Table of elastic constant C12, band gap, elastic constant C11 and elastic constant C33 for crystals of space group I4_1/amd

I used VASP with PBE to calculate the elastic constant C12, band gap, elastic constant C11 and elastic constant C33 for 7 crystals of space group I4_1/amd. The table gives the values I obtained.

| crystal | C12 (GPa) | band gap (eV) | C11 (GPa) | C33 (GPa) |
|---|---|---|---|---|
| TiO2 | 146.2 | 2.1 | 321.06 | 187 |
| SiO2 | 107.9 | 5.8 | 453.70 | 347 |
| NaLaO2 | 91.2 | 3.1 | 147.42 | 83 |
| YInN2 | 83.7 | 1.1 | 240.62 | 281 |
| ScAsO4 | 52.2 | 3.5 | 225.71 | 335 |
| LaNO4 | 22.5 | 3.4 | 138.35 | 329 |
| BaLi4N2 | 9.6 | 0.7 | 115.03 | 119 |

- The band gap ranges from 0.7 eV for BaLi4N2 to 5.8 eV for SiO2.
- As far as I can see, the band gap tends to be larger where the elastic constant C33 is higher, with some exceptions.
- For YInN2 and NaLaO2, the relation is reversed. The elastic constant C33 of YInN2 is higher (281 GPa against 83 GPa), but its band gap is smaller (1.1 eV against 3.1 eV).
- I split the table into the 3 crystals that contain nitrogen and the rest. The first group has a mean band gap of 1.7 eV, the second one of 3.6 eV.

Band gaps calculated with PBE are usually smaller than measured ones.